We look at 14 crystals of two elements in this table. The columns hold the elastic constant C11, density and bulk modulus. Every value was calculated with UPET using PET-OMAD-S.

| crystal | structure | C11 (GPa) | density (g/cm³) | bulk modulus (GPa) |
|---|---|---|---|---|
| MgS | wurtzite | 78.8 | 2.08 | 55 |
| MgH2 | rutile | 71.0 | 1.45 | 53 |
| ScIr | CsCl type | 218.1 | 12.15 | 164 |
| CdPt | WC type | 196.9 | 15.21 | 156 |
| Pt5Mo | P-62m | 400.0 | 19.88 | 275 |
| BaPt2 | cubic Laves | 162.0 | 14.16 | 114 |
| AlCu | P4/mmm | 168.0 | 5.79 | 117 |
| PtSn | NiAs type | 173.3 | 13.03 | 134 |
| TaIr | P4/mmm | 447.6 | 19.85 | 279 |
| SrTl | CsCl type | 31.3 | 7.42 | 27 |
| Li2O | antifluorite | 203.7 | 2.07 | 79 |
| HfB2 | P6/mmm | 538.1 | 11.35 | 226 |
| TiOs | CsCl type | 406.5 | 13.79 | 234 |
| CdPt2 | cubic Laves | 219.6 | 16.22 | 183 |

Which crystal has the highest elastic constant C11? It is HfB2, at 538.1 GPa. The lowest belongs to SrTl, at 31.3 GPa. Now compare bulk modulus and elastic constant C11. Crystals with a higher bulk modulus mostly have a higher elastic constant C11 as well. This is a tendency, not a strict rule. The trend does not hold for every pair. Compare Pt5Mo with HfB2. The bulk modulus of Pt5Mo is 275 GPa, that of HfB2 is 226 GPa. But the elastic constant C11 of Pt5Mo is lower, at 400.0 GPa against 538.1 GPa.